## Lattice parameter a, formation energy and density of crystals of space group P4/nmm that contain antimony

The lattice parameter a, formation energy and density shown for these 12 crystals of space group P4/nmm that contain antimony come from MACE-MPA-0 calculations run in MACE.

| crystal | a (Å) | formation energy (eV/atom) | density (g/cm³) |
|---|---|---|---|
| LaCuSbO | 4.160 | −1.766 | 6.901 |
| LaSbSe2O | 4.097 | −1.764 | 5.948 |
| LaSbTe | 4.426 | −1.306 | 6.753 |
| LaPdSb2 | 4.492 | −0.905 | 7.722 |
| LaPd2Sb2 | 4.700 | −0.898 | 8.497 |
| ThSb2 | 4.410 | −0.779 | 8.848 |
| LaAgSb2 | 4.456 | −0.757 | 7.505 |
| CeAuSb2 | 4.457 | −0.707 | 9.636 |
| PaSb2 | 4.335 | −0.534 | 9.620 |
| NaMgSb | 4.661 | −0.512 | 3.378 |
| KCdSb | 4.911 | −0.418 | 4.557 |
| Cu2Sb | 3.974 | 0.016 | 8.352 |

At 4.911 Å, the lattice parameter a of KCdSb is the largest in the table. That of Cu2Sb, at 3.974 Å, is the smallest. Sorting the table by formation energy leaves the lattice parameter a without a clear pattern.